Using VASP 6.6.1, the maximum shift of a host atom, defect formation energy and outward shift of the neighbours of the 8 point defects in crystals that contain nitrogen collected in this table were computed with PBEsol.

```
crystal    crystal structure                                               defect  max. shift of a host atom (Å)  defect formation energy (eV)  mean outward shift of neighbours (Å)
Nb2CN                  P-3m1                    C-on-N antisite, cell of 36 atoms                           0.02                          1.82                                -0.008
GaInN2                   R3m  N vacancy (next to 3 Ga and 1 In), cell of 27 atoms                           0.33                          2.52                                 0.053
ScAlInN3                P3m1  N vacancy (next to 3 Al and 3 In), cell of 23 atoms                           0.14                          2.63                                 0.034
AlGa2PN2                  Cm     P-on-Al antisite (3-fold site), cell of 24 atoms                           1.18                          2.83                                 0.268
Si3Sn3N8                  C2            N vacancy (site 3 of 4), cell of 27 atoms                           0.40                          3.04                                 0.175
Ti4MoN5                 C2/m           Ti vacancy (site 1 of 2), cell of 29 atoms                           0.19                          3.34                                 0.057
LiH2N                    I-4           Li vacancy (4-fold site), cell of 31 atoms                           0.41                          3.64                                 0.129
Al2GaInN4                 Cm                   N-on-Ga antisite, cell of 32 atoms                           0.30                          6.39                                 0.074
```

The smallest outward shift of the neighbours is found for the C-on-N antisite in Nb2CN (-0.008 Å), the largest outward shift of the neighbours for the P-on-Al antisite in AlGa2PN2 (0.268 Å). Moving to entries with a larger maximum shift of a host atom, one usually finds that the outward shift of the neighbours is larger as well. One deviation concerns the N vacancy in GaInN2 and the Ti vacancy in Ti4MoN5, where the maximum shift of a host atom is larger for the N vacancy in GaInN2 (0.33 Å, compared with 0.19 Å for the Ti vacancy in Ti4MoN5) but the outward shift of the neighbours of the N vacancy in GaInN2 (0.053 Å) is smaller than that of the Ti vacancy in Ti4MoN5 (0.057 Å). In these calculations the defects carry no charge, and the energies are referenced to the pure elements, with which atoms are exchanged.